The table lists the maximum gap near the Fermi level and substitution energy of 10 selenium-doped crystals, as calculated with PBEsol in Quantum ESPRESSO.

| crystal | crystal structure | defect | max. gap near the Fermi level (eV) | substitution energy (eV) |
|---|---|---|---|---|
| Si3Ge3N8 | Cc | Se-doped, cell of 28 atoms | 1.469 | 5.8 |
| AlAgO2 | P6_3/mmc | Se-doped, cell of 32 atoms | 1.220 | 5.2 |
| Cs2YAgCl6 | Fm-3m | Se-doped, cell of 30 atoms | 2.971 | 2.9 |
| NaAgCl2 | P4/mmm | Se-doped, cell of 32 atoms | 1.196 | 1.7 |
| CsICl2 | R-3m | Se-doped, cell of 32 atoms | 1.523 | 1.5 |
| Al2Ga4As3P3 | Pm | Se-doped, cell of 24 atoms | 0.859 | 0.5 |
| AlGa2As3 | Imm2 | Se-doped, −1% biaxial strain in the (001) plane, cell of 30 atoms | 0.738 | 0.4 |
| Al3Sb2P | I-4m2 | Se-doped, cell of 30 atoms | 0.696 | 0.3 |
| NaNO2 | Imm2 | Se-doped, cell of 32 atoms | 0.978 | -0.2 |
| Al3SbAs2 | Imm2 | Se-doped, cell of 30 atoms | 1.135 | -0.3 |

A maximum gap near the Fermi level of 2.971 eV is calculated for Se-doped Cs2YAgCl6, the largest value in the table. The smallest, 0.696 eV, belongs to Se-doped Al3Sb2P. The maximum gap near the Fermi level mostly increases along with the substitution energy. Se-doped AlGa2As3 does not follow this tendency. Compared with Se-doped Al3SbAs2, it has the higher substitution energy (0.4 eV against -0.3 eV), but the smaller maximum gap near the Fermi level (0.738 eV against 1.135 eV). The tendency is likewise not followed by Se-doped Si3Ge3N8 when compared with Se-doped Cs2YAgCl6. With 5.8 eV against 2.9 eV, the substitution energy of Se-doped Si3Ge3N8 is higher, while its maximum gap near the Fermi level of 1.469 eV is smaller than the maximum gap near the Fermi level of 2.971 eV found for Se-doped Cs2YAgCl6.

With atoms exchanged with the pure elements as reference, the energies of the neutral defects are given.